Formation energy, Fermi velocity and density of states near the Fermi level for a set of crystals that contain titanium

I calculated formation energy, Fermi velocity and density of states near the Fermi level for 11 crystals that contain titanium with PBEsol, using the unnamed plane-wave code. The results are collected in the table below.

| crystal | formation energy (eV/atom) | mean Fermi velocity (×10⁵ m/s) | DOS within 0.2 eV of the Fermi level (states/eV per atom) |
|---|---|---|---|
| TiAl (R-3m) | −0.19 | 2.9 | 1.1 |
| TiAgPtRu (F-43m) | −0.20 | 2.4 | 1.1 |
| Zr2TiIn (P4/mmm) | −0.18 | 2.9 | 0.9 |
| TiAs (NiAs type) | −0.97 | 2.7 | 0.8 |
| TiNbGe (P3m1) | −0.11 | 3.0 | 0.8 |
| TiCu3 (Fm-3m) | −0.08 | 3.4 | 0.7 |
| TiNbSi2 (Immm) | −0.54 | 5.3 | 0.5 |
| TiSnO (P3m1) | −1.55 | 4.0 | 0.5 |
| TiGe (I-4m2) | −0.36 | 3.6 | 0.4 |
| TiWBC (R3m) | −0.50 | 4.5 | 0.4 |
| TiFe (CsCl type) | −0.48 | 4.7 | 0.3 |

Sorting by density of states near the Fermi level shows a tendency: the crystals with a higher density of states near the Fermi level mostly have a lower Fermi velocity. An exception is TiNbSi2: its density of states near the Fermi level (0.5 states/eV per atom) is higher than that of TiGe (0.4 states/eV per atom), yet its Fermi velocity (5.3 ×10⁵ m/s) is higher than that of TiGe (3.6 ×10⁵ m/s).